Density, band gap and effective electron mass of crystals of space group I4/mmm that contain oxygen

This table holds the density, band gap and effective electron mass of 7 crystals of space group I4/mmm that contain oxygen. The numbers come from r2SCAN+rVV10 calculations run in the unnamed plane-wave code. The mean atomic mass is taken from the formula. It is not a result of the calculations.

```
crystal,density (g/cm³),band gap (eV),electron mass (mₑ),mean atomic mass (u)
K2Na2I2O,3.1,1.943,0.329,56.28
Li2MgNb2O7,4.1,1.970,0.463,28.00
Li2Nb2ZnO7,4.6,1.798,0.766,31.42
CsRbK2Nb4O12,5.5,1.869,0.416,43.01
Li2Nb2PbO7,6.2,1.990,0.473,43.24
Ba3Lu2O6,7.3,2.674,1.128,77.99
Zr2Pb3O7,8.4,2.422,0.423,76.34
```

As a rule, a larger band gap comes with a higher mean atomic mass. There may be exceptions. Not all crystals follow it. Li2MgNb2O7 has a larger band gap than CsRbK2Nb4O12, 1.970 eV versus 1.869 eV. Its mean atomic mass, however, is lower: 28.00 u versus 43.01 u. The band gap is largest for Ba3Lu2O6 (2.674 eV) and smallest for Li2Nb2ZnO7 (1.798 eV). Group the crystals by whether they contain niobium. The 4 that do have a mean band gap of 1.907 eV. Those that do not have a mean of 2.346 eV.